# Lattice parameter a and lattice parameter b of crystals of space group Pmm2 that contain sulfur

I ran 7 crystals of space group Pmm2 that contain sulfur through SIESTA at the revPBE level. The table gives their lattice parameter a and lattice parameter b.

| crystal | a (Å) | b (Å) |
|---|---|---|
| Ta3NbS10 | 4.76 | 4.873 |
| CaCdSeS | 4.46 | 4.558 |
| CdHgSeS | 4.37 | 4.377 |
| MgCdSeS | 4.27 | 4.287 |
| Sn2SeS | 4.26 | 6.062 |
| KScTeS | 4.22 | 4.654 |
| KAlTeS | 3.96 | 4.340 |

Of all these crystals, Ta3NbS10 has the largest lattice parameter a and KAlTeS the smallest. The values are 4.76 Å and 3.96 Å. Lattice parameter a and lattice parameter b don't seem related here. Neither one tells you much about the other. A similar lattice parameter a doesn't mean a similar lattice parameter b. MgCdSeS has 4.27 Å and Sn2SeS has 4.26 Å, yet their lattice parameters b are 4.287 Å and 6.062 Å.